### Calculated density of states near the Fermi level and mean nearest-neighbour distance of films with (001) faces

The table below lists the density of states near the Fermi level and mean nearest-neighbour distance of 10 films with (001) faces, as I calculated them with PBEsol in GPAW 26.7.0.

| crystal | crystal structure | film | DOS within 0.2 eV of the Fermi level (states/eV per atom) | mean nearest-neighbour distance (Å) |
|---|---|---|---|---|
| Pd(001) | fcc | 21.3 Å | 2.175 | 2.7336 |
| Ni2Mo(001) | Immm | 3.8 Å | 2.159 | 2.5425 |
| Ti2N(001) | rutile | 6.0 Å | 1.067 | 1.9694 |
| Ti2Pd3(001) | Cmcm | 6.8 Å | 0.972 | 2.5693 |
| Fe(001) | fcc | 3.6 Å | 0.868 | 2.4188 |
| WMo2(001) | I4/mmm | 14.1 Å | 0.812 | 2.6714 |
| InAs(001) | rock salt | 11.3 Å | 0.497 | 2.7684 |
| HfTa2C3(001) | Cmcm | 4.5 Å | 0.312 | 2.1632 |
| CuAg(001) | P4/nmm | 7.2 Å | 0.309 | 2.5754 |
| ScN(001) | – | 11 Å, Sc at the surface | 0.015 | 2.1839 |

- The mean nearest-neighbour distance of InAs(001), 2.7684 Å, is the largest in the table, and that of Ti2N(001), 1.9694 Å, is the smallest.
- Sorting the crystals by mean nearest-neighbour distance does not bring their density of states near the Fermi level into any recognisable order.
- With a mean nearest-neighbour distance of 2.5425 Å for Ni2Mo(001) and 2.5693 Å for Ti2Pd3(001), the two are close in mean nearest-neighbour distance. Their density of states near the Fermi level, however, is 2.159 states/eV per atom and 0.972 states/eV per atom.